This table gathers calculated values of the elastic constant C13, maximum zone-centre phonon frequency without LO shift, elastic constant C33 and transverse speed of sound for 7 crystals of four elements. All of them come from PET-OMAD-S calculations run in UPET 0.3.1.

| crystal | C13 (GPa) | max. phonon at Γ, no LO shift (cm⁻¹) | C33 (GPa) | transverse speed of sound (km/s) |
|---|---|---|---|---|
| AgSbTeSe (R3m) | 50.75 | 152.9 | 70.0 | 1.677 |
| ZnCd2HgTe4 (P-4m2) | 36.47 | 177.0 | 54.8 | 1.541 |
| Mg3Cd3Se5S (P3m1) | 36.69 | 348.3 | 75.5 | 1.755 |
| Al2GaAsP2 (I-4m2) | 57.66 | 430.5 | 112.4 | 3.447 |
| Ga4In3As5N2 (R3m) | 42.64 | 572.2 | 150.2 | 1.913 |
| ZrHf2C2N (P3m1) | 141.96 | 647.9 | 416.2 | 3.830 |
| Zr2Ti2C3N (R-3m) | 127.43 | 695.0 | 425.1 | 5.236 |

Looking at the elastic constant C13 column, ZrHf2C2N stands at the top with 141.96 GPa, whereas ZnCd2HgTe4, at 36.47 GPa, has the lowest elastic constant C13 of the table. Comparing the columns shows that a higher transverse speed of sound mostly accompanies a higher elastic constant C13, even if the pattern has exceptions. The tendency does not hold for AgSbTeSe and Mg3Cd3Se5S. Here the crystal with the higher elastic constant C13 is AgSbTeSe (50.75 GPa against 36.69 GPa), but the transverse speed of sound of AgSbTeSe (1.677 km/s) is lower than that of Mg3Cd3Se5S (1.755 km/s).